# Crystals of space group R3m, calculated volume per atom, density and formation energy

Table lists 16 crystals of space group R3m with volume per atom, density and formation energy, calculated with PBEsol in VASP 6.6.1.

```json
[
  {"crystal": "GaB4N5", "volume per atom (Å³)": 6.873, "density (g/cm³)": 4.421, "formation energy (eV/atom)": -0.9519},
  {"crystal": "Al3GaSb4", "volume per atom (Å³)": 29.154, "density (g/cm³)": 4.540, "formation energy (eV/atom)": -0.1107},
  {"crystal": "AlIn6As3P4", "volume per atom (Å³)": 25.810, "density (g/cm³)": 4.892, "formation energy (eV/atom)": -0.2256},
  {"crystal": "MgHgO2", "volume per atom (Å³)": 14.371, "density (g/cm³)": 7.421, "formation energy (eV/atom)": -1.4250},
  {"crystal": "AlCuAg", "volume per atom (Å³)": 14.504, "density (g/cm³)": 7.572, "formation energy (eV/atom)": -0.0478},
  {"crystal": "ZrAgTeSe", "volume per atom (Å³)": 22.798, "density (g/cm³)": 7.387, "formation energy (eV/atom)": -0.6225},
  {"crystal": "Rb2Li2AsBr", "volume per atom (Å³)": 36.592, "density (g/cm³)": 2.569, "formation energy (eV/atom)": -0.6844},
  {"crystal": "Ti2Ta3Si2C3", "volume per atom (Å³)": 12.887, "density (g/cm³)": 9.417, "formation energy (eV/atom)": -0.6469},
  {"crystal": "GaIn6As7", "volume per atom (Å³)": 27.459, "density (g/cm³)": 5.542, "formation energy (eV/atom)": -0.1987},
  {"crystal": "AgPd3Sn", "volume per atom (Å³)": 16.675, "density (g/cm³)": 10.871, "formation energy (eV/atom)": 0.0203},
  {"crystal": "Zr4Te3SeS4", "volume per atom (Å³)": 26.276, "density (g/cm³)": 5.029, "formation energy (eV/atom)": -1.2469},
  {"crystal": "Hg6Pb2Te6SeS", "volume per atom (Å³)": 33.437, "density (g/cm³)": 7.743, "formation energy (eV/atom)": -0.1214},
  {"crystal": "In3BP4", "volume per atom (Å³)": 21.890, "density (g/cm³)": 4.543, "formation energy (eV/atom)": 0.0577},
  {"crystal": "Al6GaSb2As5", "volume per atom (Å³)": 24.637, "density (g/cm³)": 4.091, "formation energy (eV/atom)": -0.2952},
  {"crystal": "Al3B2As2N3", "volume per atom (Å³)": 12.259, "density (g/cm³)": 3.988, "formation energy (eV/atom)": -0.4721},
  {"crystal": "In5SbAs4", "volume per atom (Å³)": 29.493, "density (g/cm³)": 5.605, "formation energy (eV/atom)": -0.1551}
]
```

Volume per atom and formation energy show no consistent trend here. 3 crystals contain boron. Their mean volume per atom is 13.674 Å³, against 24.161 Å³ for the rest.